For 10 crystals that contain gold, we calculated the band gaps with HSE06, using VASP. The results are collected in the following table. The crystal structures had been relaxed with r2SCAN before these calculations. Unlike the other columns, the mean atomic mass is simply worked out from the formula.

| crystal | structure | band gap (eV) | mean atomic mass (u) |
|---|---|---|---|
| AuSn4 | Ccce | 0.00 | 134.4 |
| Au3BiS4 | C2/m | 0.00 | 116.0 |
| GaAuTe2 | I-42d | 0.20 | 130.5 |
| K3AuGe4 | Pmmn | 1.29 | 75.6 |
| ZnAgAuGeTe4 | P2 | 0.39 | 119.2 |
| Au2As3 | C2/m | 0.34 | 123.7 |
| ZrInAu | half-Heusler | 0.69 | 134.3 |
| HfInAu | half-Heusler | 0.61 | 163.4 |
| Nb3Au2 | I4/mmm | 0.00 | 134.5 |
| Ba2AuSb | Heusler | 0.99 | 148.3 |

Knowing the mean atomic mass of a crystal here does not tell you much about its band gap. Although AuSn4 and ZrInAu are close in mean atomic mass, at 134.4 u and 134.3 u, their band gap is quite different (0.00 eV and 0.69 eV).